This table collects the calculated density of states near the Fermi level, distance to the site's neighbours and change in volume per atom of 11 point defects in crystals that contain rhenium. The unnamed code serves for all calculations, which use r2SCAN.

| crystal | crystal structure | defect | DOS within 0.4 eV of the Fermi level (states/eV per atom) | mean distance to neighbours (Å) | change in volume (%) |
|---|---|---|---|---|---|
| Re7B3 | P6_3mc | 8.33% S | 0.51 | 2.30 | 1.271 |
| Re3MoTe4S4 | R3m | Al-doped, cell of 48 atoms | 0.32 | 2.39 | 1.406 |
| ThReB4 | Cmmm | W-doped, cell of 24 atoms | 0.28 | 2.44 | 0.545 |
| NbReSi | P-62m | As-doped, cell of 27 atoms | 0.44 | 2.58 | 1.368 |
| HgReO3 | cubic perovskite | In-doped, cell of 40 atoms | 0.52 | 2.09 | 2.193 |
| ReO3 | P6_322 | 8.33% Nb, +1.5% biaxial strain in the (0001) plane | 0.25 | 1.97 | 0.668 |
| TaRe | Cmmm | Hf-doped, cell of 32 atoms | 0.46 | 2.79 | 0.406 |
| Sr2VReO6 | Fm-3m | 16.7% N | 0.36 | 1.85 | −1.371 |
| ZrReSi | P-62m | Ti-doped, cell of 27 atoms | 0.25 | 2.82 | −1.161 |
| Re2C | P6_3/mmc | S-doped, cell of 24 atoms | 0.26 | 2.26 | 2.738 |
| Re3MoO12 | P4/mmm | F-doped, cell of 32 atoms | 0.22 | 1.98 | 0.499 |

Across the table, the density of states near the Fermi level gives no clear indication of the distance to the site's neighbours. For the 4 entries that contain oxygen, the average distance to the site's neighbours comes to 1.97 Å, while the remaining entries average 2.51 Å.